Calculations with PBEsol in Quantum ESPRESSO gave the maximum gap near the Fermi level, change in volume per atom and distance to the site's neighbours shown here. The table contains 10 point defects in crystals that contain indium.

| crystal | crystal structure | defect | max. gap near the Fermi level (eV) | change in volume (%) | mean distance to neighbours (Å) |
|---|---|---|---|---|---|
| InF3 | R-3c | Mg-doped, −1.5% biaxial strain in the (0001) plane, cell of 32 atoms | 4.3 | -0.36 | 1.9870 |
| InGaZnO4 | R3m | Li-doped, cell of 28 atoms | 1.7 | -0.55 | 2.0147 |
| InAlN2 | Pmn2_1 | 12.5% O | 0.5 | 1.34 | 2.0724 |
| ScGa2InN4 | Pm | C-doped, cell of 32 atoms | 0.9 | 0.75 | 2.1090 |
| Sc3InO6 | Cm | 16.7% Zn | 3.4 | -0.30 | 2.1742 |
| Sc3InN4 | R-3m | C-doped, cell of 32 atoms | 0.4 | 0.68 | 2.2639 |
| YSc2InN4 | R3m | 25% Mg, −2.4% biaxial strain in the (0001) plane | 0.5 | 0.06 | 2.2749 |
| Al3Ga3InP7 | Cm | 16.7% Ge | 1.1 | 0.13 | 2.3792 |
| YScInN3 | C2/m | 16.7% Cd | 1.2 | 0.31 | 2.4724 |
| GaIn3P4 | P-43m | S-doped, cell of 32 atoms | 0.6 | 0.98 | 2.5807 |

The change in volume per atom and the maximum gap near the Fermi level tend to move in opposite directions. Where the change in volume per atom is larger, the maximum gap near the Fermi level is mostly smaller. C-doped ScGa2InN4 and YSc2InN4 with 25% Mg form an exception. The change in volume per atom of C-doped ScGa2InN4 is 0.75 %, against 0.06 % for YSc2InN4 with 25% Mg. The maximum gap near the Fermi level of C-doped ScGa2InN4 is 0.9 eV, which is larger than the 0.5 eV of YSc2InN4 with 25% Mg. The comparison of S-doped GaIn3P4 with C-doped Sc3InN4 gives another counterexample. For change in volume per atom, the values are 0.98 % for S-doped GaIn3P4 and 0.68 % for C-doped Sc3InN4, so the change in volume per atom of S-doped GaIn3P4 is larger. For maximum gap near the Fermi level, the values are 0.6 eV for S-doped GaIn3P4 and 0.4 eV for C-doped Sc3InN4, so the maximum gap near the Fermi level of S-doped GaIn3P4 is larger.